# Point defects in crystals that contain arsenic compared by distance to the site's neighbours and change in volume per atom

This table covers 9 point defects in crystals that contain arsenic. The distance to the site's neighbours and change in volume per atom shown for each were calculated with PBEsol, with VASP as the code.

| crystal | crystal structure | defect | mean distance to neighbours (Å) | change in volume (%) |
|---|---|---|---|---|
| Al3InSb3As | R3m | Zn-doped, cell of 32 atoms | 2.5897 | -1.844 |
| Cd2AsCl | R3m | 25% S, +2.4% biaxial strain in the (0001) plane | 2.6139 | -0.389 |
| AlGa2As2N | I-4m2 | Zn-doped, cell of 30 atoms | 2.1755 | -0.375 |
| GaIn2Sb2As | P3m1 | Sn-doped, cell of 24 atoms | 2.7187 | -0.185 |
| Nb2AsP | Cm | 8.33% Hf | 2.6124 | 0.974 |
| BAs | zinc blende | 6.25% Te | 2.2309 | 1.832 |
| AlInSbAs | P3m1 | 11.1% Te | 2.8464 | 1.971 |
| Al2Ga2Sb3As | Pm | 12.5% Pb | 2.8838 | 1.989 |
| K3As | P6_3/mmc | Ge-doped, cell of 24 atoms | 3.6445 | 2.503 |

As a rule of thumb for this table, the larger the distance to the site's neighbours, the larger the change in volume per atom, although the trend is not strict. One exception is Cd2AsCl with 25% S compared with BAs with 6.25% Te: Cd2AsCl with 25% S has the larger distance to the site's neighbours of the two (2.6139 Å against 2.2309 Å), yet its change in volume per atom is smaller (-0.389 % against 1.832 %).